The change in volume per atom and maximum gap near the Fermi level of point defects in crystals that contain oxygen

For 8 point defects in crystals that contain oxygen, the change in volume per atom and maximum gap near the Fermi level were calculated with optB88-vdW in CP2K 2026.2. The values are collected in the following table.

```
crystal    crystal structure                      defect  change in volume (%)  max. gap near the Fermi level (eV)
LuVO4                 I4_1/a                    12.5% Se                 14.98                               1.152
HfTiGe2O8               Pmm2                    6.25% Cl                  3.15                               1.314
SrSc2O4                 Cmcm  Bi-doped, cell of 42 atoms                  2.89                               2.217
CdSnO3                  C2/m                      25% Sb                  2.37                               0.279
SrSnO3                  Pnma  In-doped, cell of 40 atoms                  0.92                               1.784
SrTiO3      cubic perovskite  Si-doped, cell of 40 atoms                 −2.15                               1.757
CeO2                fluorite  Zr-doped, cell of 24 atoms                 −2.47                               0.696
Ba2ZrHfO6             P4/mmm  Ni-doped, cell of 40 atoms                 −2.71                               2.143
```

Within this set, the change in volume per atom does not follow the maximum gap near the Fermi level in any clear way.